For 15 crystals that contain indium, SevenNet calculations at the SevenNet-0 level give the elastic constant C11, bulk modulus and elastic constant C44 shown below. These calculations do not show whether all of these crystals can be made. Some exist only on paper.

```
crystal	structure	C11 (GPa)	bulk modulus (GPa)	C44 (GPa)
In2Au	antifluorite	59.7	46.77	7.9
InP	wurtzite	102.1	56.70	28.9
MgZnIn4O8	F-43m	180.3	130.81	58.0
Sc3In2N5	R-3m	297.6	172.47	71.0
ScGa2InN4	P-42m	187.8	145.12	80.5
In2Ni3Pd	I4mm	134.3	112.64	5.8
In2SbP	P3m1	52.6	37.31	9.1
AlGa2In2As5	R3m	82.8	50.97	18.2
AlGaIn2S6	P-6m2	92.5	71.66	30.4
Sc3In2N5	I4/mmm	333.4	191.53	100.5
InCu4Pd	F-43m	159.9	131.45	30.8
In3TlAs4	P3m1	61.7	42.17	13.6
ScInO3	R32	256.9	159.24	61.3
In5As4P	I-4	66.2	44.06	21.0
In5Ni4Cu	P4/m	142.2	122.43	29.6
```

Crystals with a higher elastic constant C44 mostly have a higher elastic constant C11 as well. In5As4P and In2Ni3Pd break the pattern. The elastic constant C44 of In5As4P is higher (21.0 GPa against 5.8 GPa), but its elastic constant C11 is lower (66.2 GPa against 134.3 GPa). The 3 crystals that contain nitrogen have a mean elastic constant C44 of 84.0 GPa. The others average 26.2 GPa. Of all entries, Sc3In2N5 (I4/mmm) has the highest elastic constant C44 (100.5 GPa) and In2Ni3Pd the lowest (5.8 GPa).